Calculations with HSE06+D3(BJ)-ATM in the unnamed code gave the band gaps of 7 crystals that contain cadmium, which are collected in the table. Structural relaxation had been carried out earlier with PBE, not with the method of these calculations. The mean atomic mass in the table is not a result of the calculations. It follows directly from the chemical formula.

```json
[
  {"crystal": "ScAl2InCd2O8 (Pm)", "mean atomic mass (u)": 40.5, "band gap (eV)": 3.014},
  {"crystal": "ZnCd3O4 (P-43m)", "mean atomic mass (u)": 58.3, "band gap (eV)": 1.207},
  {"crystal": "BaCdAsF (P4/nmm)", "mean atomic mass (u)": 85.9, "band gap (eV)": 1.683},
  {"crystal": "ZnCdTeSe (R3m)", "mean atomic mass (u)": 96.1, "band gap (eV)": 1.539},
  {"crystal": "Ba2Cd2BiAsF2 (P4mm)", "mean atomic mass (u)": 102.7, "band gap (eV)": 1.121},
  {"crystal": "Ba2Cd2BiAsF2 (P2_1/m)", "mean atomic mass (u)": 102.7, "band gap (eV)": 1.023},
  {"crystal": "BaCdBiF (P4/nmm)", "mean atomic mass (u)": 119.4, "band gap (eV)": 0.806}
]
```

In general, the band gap is smaller where the mean atomic mass is higher. Compared with ZnCd3O4, BaCdAsF has a higher mean atomic mass, 85.9 u against 58.3 u. Its band gap, however, is larger: 1.683 eV against 1.207 eV.